For 18 crystals of space group Cmc2_1, the band gaps were calculated with HSE06@PBE using GPAW 26.7.0. The results are given in the table. Atomic positions and cell parameters were taken from earlier relaxations with PBEsol. Mean atomic masses were computed from the formula of each crystal and are not results of the calculations.

\begin{tabular}{lrr}
\hline
crystal & band gap (eV) & mean atomic mass (u) \\
\hline
AlB2N3 & 6.3 & 15.1 \\
Li2PNO2 & 7.4 & 15.1 \\
B3P2N & 2.6 & 18.1 \\
Al3P2N & 2.7 & 26.2 \\
Ca2Nb2O7 & 4.9 & 34.4 \\
AlGa2N3 & 4.0 & 34.7 \\
BaMo2Se2O11 & 4.2 & 41.4 \\
Zn3Se2S & 2.7 & 64.4 \\
La2SeSO2 & 1.7 & 70.1 \\
Cs2S3 & 2.4 & 72.4 \\
BaCa2As2 & 1.4 & 73.5 \\
Ba2InSbS5 & 1.8 & 74.6 \\
Ca2YInSe5 & 2.3 & 75.4 \\
Rb2Se3 & 1.4 & 81.6 \\
BaCa2Sb2 & 0.7 & 92.2 \\
Cs2Se3 & 1.5 & 100.5 \\
Ba2InSbSe5 & 1.3 & 100.7 \\
Ba2InSbTe5 & 1.1 & 127.7 \\
\hline
\end{tabular}

Li2PNO2 has the largest band gap of all entries, 7.4 eV, while BaCa2Sb2 has the smallest band gap, 0.7 eV. A larger band gap is mostly accompanied by a lower mean atomic mass in this table. Compared with B3P2N, BaMo2Se2O11 has a larger band gap (4.2 eV against 2.6 eV) and nevertheless a higher mean atomic mass (41.4 u against 18.1 u). Likewise, the band gap of Ca2YInSe5 (2.3 eV) is larger than that of La2SeSO2 (1.7 eV), while the mean atomic mass of Ca2YInSe5 (75.4 u) is higher than that of La2SeSO2 (70.1 u). In the series Ba2InSbS5 1.8 eV, Ba2InSbSe5 1.3 eV, Ba2InSbTe5 1.1 eV, one element is replaced by the next member down its group, and the band gap decreases at each step.